**Crystals that contain chlorine: band gaps**

For 9 crystals that contain chlorine, the band gaps were calculated with PBE in Quantum ESPRESSO 7.5. The results are listed in the table below. Before these calculations, the structures had been relaxed with a different method, PBEsol. The mean atomic mass follows from the formula of each crystal and therefore does not depend on the calculations.

```
crystal      structure  band gap (eV)  mean atomic mass (u)
Ni2NCl           P-4m2          0.000                    42
Tl2OsBr3Cl3       Fmm2          0.000                   105
Mn2PCl            P3m1          0.000                    44
Tl2ICl            Amm2          1.548                   143
Y2PICl2           Pmmm          0.000                    68
NaAgCl2           R-3m          2.555                    50
TlCl         rock salt          2.218                   120
Ca3PCl3          Pm-3m          1.753                    37
Cu2BrCl         Pmc2_1          0.636                    61
```

Sorted by band gap, the crystals show no systematic order in mean atomic mass.